The table below lists the elastic constant C44, elastic constant C33, bulk modulus and shear modulus of 8 crystals that contain palladium, as calculated with MACE-MPA-0 in MACE.

| crystal | structure | C44 (GPa) | C33 (GPa) | bulk modulus (GPa) | shear modulus (GPa) |
|---|---|---|---|---|---|
| TiPdRuSi6 | P3m1 | 48.6 | 233 | 106 | 24.69 |
| SrZrPd4Si4 | P4mm | 37.8 | 153 | 116 | 32.26 |
| Mg3Cu8Pd | P-4m2 | 50.9 | 141 | 96 | 44.30 |
| MnFe2Pd | P-6m2 | 36.5 | 274 | 129 | 47.97 |
| Al3Pd3PtGe | R3 | 53.7 | 238 | 140 | 55.26 |
| NiPd2PtSi4 | P4mm | 69.3 | 346 | 168 | 61.63 |
| Hf2Al3Pd | R-3m | 81.2 | 220 | 136 | 80.66 |
| Ni3Pd | R-3m | 79.5 | 352 | 201 | 86.30 |

The highest elastic constant C33 is found for Ni3Pd and the lowest for Mg3Cu8Pd. On the whole, the crystals with the higher bulk modulus are also those with the higher elastic constant C33. Compare SrZrPd4Si4 with TiPdRuSi6. The bulk modulus is higher for SrZrPd4Si4 (116 GPa, against 106 GPa), while the elastic constant C33 of SrZrPd4Si4 is lower (153 GPa, against 233 GPa).